Here are 12 crystals that contain boron with their effective electron mass and mean nearest-neighbour distance. Every value was computed with rVV10, and the runs were done in VASP.

| crystal | electron mass (mₑ) | mean nearest-neighbour distance (Å) |
|---|---|---|
| AlB2N3 (R32) | 0.9 | 1.5356 |
| GaB2P3 (Imm2) | 0.3 | 2.0479 |
| GaB3P2N2 (Pmm2) | 0.5 | 1.6207 |
| AlB2AsN2 (Cm) | 0.5 | 1.6192 |
| GaB2N3 (R32) | 0.6 | 1.5465 |
| Al2B2AsN3 (Pmm2) | 0.4 | 1.7000 |
| AlB2N3 (Fmm2) | 0.6 | 1.5226 |
| Al2In2BN5 (R3m) | 0.2 | 1.8490 |
| Al2B2P3N (P-6m2) | 0.3 | 1.9856 |
| AlBN2 (Amm2) | 0.4 | 1.5581 |
| BN (P6_3/mmc) | 0.5 | 1.4524 |
| GaBP2 (P-6m2) | 0.4 | 2.0994 |

- The effective electron mass and the mean nearest-neighbour distance pull in opposite directions. A larger effective electron mass usually means a smaller mean nearest-neighbour distance.
- An exception to this trend shows up with GaBP2 and Al2In2BN5. Although GaBP2 has the larger effective electron mass of the two (0.4 mₑ against 0.2 mₑ), its mean nearest-neighbour distance is larger, at 2.0994 Å against 1.8490 Å.
- GaBP2 stands out with the largest mean nearest-neighbour distance in the table (2.0994 Å), and BN has the smallest mean nearest-neighbour distance (1.4524 Å).